The following values of mean nearest-neighbour distances were calculated for 19 crystals that contain manganese with LDA, using VASP 6.6.1. Unlike the other columns, the mean atomic mass follows directly from the formula.

```
crystal,structure,mean nearest-neighbour distance (Å),mean atomic mass (u)
V2MnCrO8,C2/m,1.737,28.1
RbVMnO6,Imma,1.927,31.9
Mn3C,Pnma,1.939,44.2
CaMnO3,cubic perovskite,1.993,28.6
Sr2MnCoO6,P4/mmm,2.012,38.5
Mn2Fe5PtB4,Pm,2.056,52.3
Mn2B,I4/mcm,2.090,40.2
MnBeSeS,Pmm2,2.199,43.7
Mn2FeCo,Pmmm,2.367,56.2
Mn2Fe5Co3,P4/mmm,2.373,56.6
MnFe,CsCl type,2.375,55.4
MnCo2,CdI2 type,2.380,57.6
MnSe,Cmc2_1,2.399,67.0
Mn4Fe3Pt,I4/mmm,2.407,72.8
MnCdSb2S2,Pm,2.425,79.2
Mn3Ga,P6_3/mmc,2.436,58.6
MnFe2Ni8Pt,Pmmm,2.437,69.3
MnMo,CsCl type,2.542,75.4
MnZnTe2,P-4m2,2.620,93.9
```

As a rule, though with exceptions, the crystals with a higher mean atomic mass also have a larger mean nearest-neighbour distance. The tendency does not hold for Mn3C and Sr2MnCoO6. Although Mn3C has the higher mean atomic mass, 44.2 u compared with 38.5 u, its mean nearest-neighbour distance of 1.939 Å is smaller than the 2.012 Å of Sr2MnCoO6.